Computed band gaps in crystals that contain lead

Calculations with PBEsol in SIESTA give the band gaps of the 9 crystals that contain lead listed here. The crystal structures had been relaxed with r2SCAN before these calculations. Mean atomic masses are given for reference. They follow from the chemical formulas and are not results of the calculations.

```
crystal      structure  mean atomic mass (u)  band gap (eV)
ZnPb3Se4         Pm-3m                   125            0.0
TiRuPb4O8         Cmmm                    79            0.0
Mn3Pb       Cu3Au type                    93            0.0
Fe2PtPb          F-43m                   128            0.0
Pb2SeS            R-3m                   131            0.4
HfTiPb2O6       P4/mmm                    74            1.7
TiSnPb2O6       P4/mmm                    68            1.8
ZrTi2Pb3O9        Cmmm                    64            2.0
Ba3Nb2PbO9    P6_3/mmc                    63            2.7
```

There is a tendency for the band gap to be smaller where the mean atomic mass is higher. The trend does not hold everywhere. Compared with TiRuPb4O8, Pb2SeS has a higher mean atomic mass (131 u against 79 u), but its band gap is larger (0.4 eV against 0.0 eV). Grouping the table shows a mean band gap of 1.6 eV among the 5 crystals that contain oxygen and of 0.1 eV among the remainder.